Calculated volume per atom and formation energy of 12 crystals of two elements are collected in the table. All values were obtained with PBE in GPAW.

```
crystal  structure  volume per atom (Å³)  formation energy (eV/atom)
Si5C          P3m1                17.046                        0.27
FeW3         Fm-3m                15.074                        0.16
TiAg     CsCl type                17.658                        0.12
Si7Sn           Pm                22.117                        0.07
Co3Rh        P-6m2                12.005                        0.05
PtRu5          R32                14.002                        0.01
Pt3W        I4/mmm                15.480                       -0.24
Al5Co2        C2/m                13.390                       -0.29
Co3S4        Fd-3m                14.399                       -0.45
TaN      rock salt                10.776                       -0.83
Ge4O5         I4/m                14.795                       -0.85
V2N         rutile                10.818                       -0.86
```

The formation energy mostly increases together with the volume per atom. Compared with Co3Rh, Ge4O5 has a larger volume per atom (14.795 Å³ against 12.005 Å³) but a lower formation energy (-0.85 eV/atom against 0.05 eV/atom), contrary to the trend. FeW3 and Ge4O5 are close in volume per atom (15.074 Å³ versus 14.795 Å³) but differ clearly in formation energy (0.16 eV/atom versus -0.85 eV/atom). The formation energy spans from -0.86 eV/atom for V2N to 0.27 eV/atom for Si5C.